### Crystals of two elements: density, formation energy and volume per atom

The following data cover 13 crystals of two elements. Their density, formation energy and volume per atom were calculated with LDA, using VASP. The mean atomic mass requires no calculation, being determined by the formula.

```json
[
  {"crystal": "SnC", "structure": "wurtzite", "mean atomic mass (u)": 65, "density (g/cm³)": 6.96, "formation energy (eV/atom)": 0.773, "volume per atom (Å³)": 15.59},
  {"crystal": "MoPb2", "structure": "P6_222", "mean atomic mass (u)": 170, "density (g/cm³)": 13.40, "formation energy (eV/atom)": 0.636, "volume per atom (Å³)": 21.09},
  {"crystal": "TaCu5", "structure": "R-3c", "mean atomic mass (u)": 83, "density (g/cm³)": 11.36, "formation energy (eV/atom)": 0.154, "volume per atom (Å³)": 12.15},
  {"crystal": "Cr3Fe2", "structure": "C2/m", "mean atomic mass (u)": 54, "density (g/cm³)": 8.42, "formation energy (eV/atom)": 0.055, "volume per atom (Å³)": 10.56},
  {"crystal": "Li13Ge5", "structure": "P-3m1", "mean atomic mass (u)": 25, "density (g/cm³)": 2.97, "formation energy (eV/atom)": -0.426, "volume per atom (Å³)": 14.06},
  {"crystal": "PdS2", "structure": "Pbca", "mean atomic mass (u)": 57, "density (g/cm³)": 5.37, "formation energy (eV/atom)": -0.436, "volume per atom (Å³)": 17.58},
  {"crystal": "PdS", "structure": "P4_2/mmc", "mean atomic mass (u)": 69, "density (g/cm³)": 6.39, "formation energy (eV/atom)": -0.483, "volume per atom (Å³)": 17.98},
  {"crystal": "GaS", "structure": "I4/mcm", "mean atomic mass (u)": 51, "density (g/cm³)": 4.39, "formation energy (eV/atom)": -0.548, "volume per atom (Å³)": 19.25},
  {"crystal": "CdS", "structure": "rock salt", "mean atomic mass (u)": 72, "density (g/cm³)": 6.25, "formation energy (eV/atom)": -0.604, "volume per atom (Å³)": 19.20},
  {"crystal": "TiSi2", "structure": "Fddd", "mean atomic mass (u)": 35, "density (g/cm³)": 4.24, "formation energy (eV/atom)": -0.666, "volume per atom (Å³)": 13.57},
  {"crystal": "MnP", "structure": "Pnma", "mean atomic mass (u)": 43, "density (g/cm³)": 6.54, "formation energy (eV/atom)": -0.757, "volume per atom (Å³)": 10.91},
  {"crystal": "NbSe2", "structure": "R3m", "mean atomic mass (u)": 84, "density (g/cm³)": 6.72, "formation energy (eV/atom)": -0.894, "volume per atom (Å³)": 20.66},
  {"crystal": "LiCl", "structure": "I4/mmm", "mean atomic mass (u)": 21, "density (g/cm³)": 1.89, "formation energy (eV/atom)": -1.958, "volume per atom (Å³)": 18.64}
]
```

Where the density is higher, the mean atomic mass is generally higher too. One departure from the tendency involves Cr3Fe2 and CdS. Although Cr3Fe2 has the higher density of the two, at 8.42 g/cm³ against 6.25 g/cm³, its mean atomic mass of 54 u is lower than the 72 u of CdS.

Density equals the mean atomic mass divided by the volume per atom. For CdS the volume per atom is 19.20 Å³ and for Cr3Fe2 it is 10.56 Å³, and this outweighs the heavier atoms of CdS, making it the less dense crystal. The density ranges from 1.89 g/cm³ for LiCl to 13.40 g/cm³ for MoPb2.